## Crystals of space group Immm, density and volume per atom

Calculated values, rev-vdW-DF2 in CP2K: density and volume per atom for 9 crystals of space group Immm, one row per crystal. The mean atomic mass is fixed by the formula, so it is not part of the calculated results.

| crystal | density (g/cm³) | volume per atom (Å³) | mean atomic mass (u) |
|---|---|---|---|
| TaPd2 | 13.9 | 15.678 | 131.3 |
| Hf2TaC3 | 13.4 | 11.874 | 95.7 |
| YIn2N3 | 7.3 | 13.617 | 60.1 |
| Sr2PdO3 | 6.0 | 15.238 | 54.9 |
| Na2PtO2 | 6.6 | 13.816 | 54.6 |
| Li2PtO2 | 7.4 | 10.757 | 48.2 |
| YGa2N3 | 6.5 | 11.592 | 45.1 |
| Ti2NbN3 | 6.4 | 9.909 | 38.4 |
| YAl2N3 | 4.7 | 10.789 | 30.8 |

The volume per atom runs from 9.909 Å³ for Ti2NbN3 up to 15.678 Å³ for TaPd2. As a rough rule, a larger volume per atom comes with a higher mean atomic mass in these crystals. I note Sr2PdO3 as an exception. Against Hf2TaC3, it has the larger volume per atom (15.238 Å³ against 11.874 Å³), while its mean atomic mass is lower (54.9 u against 95.7 u). The 4 crystals that contain nitrogen have a mean volume per atom of 11.477 Å³, the others one of 13.473 Å³. Down the group (YAl2N3 10.789 Å³, YGa2N3 11.592 Å³, YIn2N3 13.617 Å³) the volume per atom climbs steadily, with no step going the other way.